This table collects 9 crystals that contain selenium. Their quasiparticle mass enhancement and maximum instantaneous d-shell moment were calculated with w2dynamics 1.1.5 on the bands of Quantum ESPRESSO 7.5 at the PBEsol+DMFT level. Before these calculations, the crystal structures had been relaxed with r2SCAN+D3(BJ). DMFT describes the paramagnet at 600 K.

```
crystal,structure,mass enhancement,max. instantaneous moment of a d shell (μB)
Ni2PtSe6,R-3,1.143,1.1
RuSe4,C2/m,1.062,1.4
VSe2,CdI2 type,1.617,1.9
Nb3ReSe8,Cm,1.151,1.7
TiSe2,R-3m,1.099,1.5
NiPt2Se6,R-3,1.147,1.1
ZrHfV2Se8,C2/m,1.943,2.0
V2WSe4S2,P3m1,1.566,1.9
VSnSe4,P2/m,1.769,2.0
```

As a rule of thumb for this set, the larger the maximum instantaneous d-shell moment, the larger the quasiparticle mass enhancement, with some exceptions. The trend does not hold for TiSe2 and NiPt2Se6. TiSe2 has a larger maximum instantaneous d-shell moment than NiPt2Se6 (1.5 μB and 1.1 μB). Its quasiparticle mass enhancement of 1.099 is still smaller than the 1.147 of NiPt2Se6.